**Young's modulus and density calculated for crystals of three elements**

This memo collects calculated Young's modulus and density for 12 crystals of three elements. The calculations were run with PET-OMat-S in UPET 0.3.1.

```json
[
  {"crystal": "TaW2Mo (C2/m)", "Young's modulus (GPa)": 266.4, "density (g/cm³)": 16.216},
  {"crystal": "Ag2Au2Pt (P2/c)", "Young's modulus (GPa)": 87.5, "density (g/cm³)": 15.523},
  {"crystal": "Fe3Co2Pt (Cmmm)", "Young's modulus (GPa)": 135.1, "density (g/cm³)": 10.689},
  {"crystal": "CuAuSn2 (P-31m)", "Young's modulus (GPa)": 88.3, "density (g/cm³)": 9.502},
  {"crystal": "Nb5Cr4W (P4/mmm)", "Young's modulus (GPa)": 117.2, "density (g/cm³)": 9.224},
  {"crystal": "CoAgGe2 (Pmc2_1)", "Young's modulus (GPa)": 89.2, "density (g/cm³)": 8.099},
  {"crystal": "GePb2C (R3m)", "Young's modulus (GPa)": 43.3, "density (g/cm³)": 7.931},
  {"crystal": "HfSiO4 (Cmmm)", "Young's modulus (GPa)": 334.7, "density (g/cm³)": 7.240},
  {"crystal": "MnAlFe2 (Heusler)", "Young's modulus (GPa)": 313.2, "density (g/cm³)": 7.010},
  {"crystal": "Co4NiSi10 (C2/m)", "Young's modulus (GPa)": 168.8, "density (g/cm³)": 4.960},
  {"crystal": "BaCaSi4 (P-3m1)", "Young's modulus (GPa)": 83.3, "density (g/cm³)": 3.414},
  {"crystal": "Al2AsP (Pmn2_1)", "Young's modulus (GPa)": 107.5, "density (g/cm³)": 2.997}
]
```

At the upper end of the Young's modulus values is HfSiO4, with 334.7 GPa. At the lower end is GePb2C, with 43.3 GPa. There is no clear connection between the Young's modulus and the density of these crystals. The Young's modulus of Ag2Au2Pt (87.5 GPa) is close to that of CoAgGe2 (89.2 GPa), but the density is clearly different, at 15.523 g/cm³ against 8.099 g/cm³.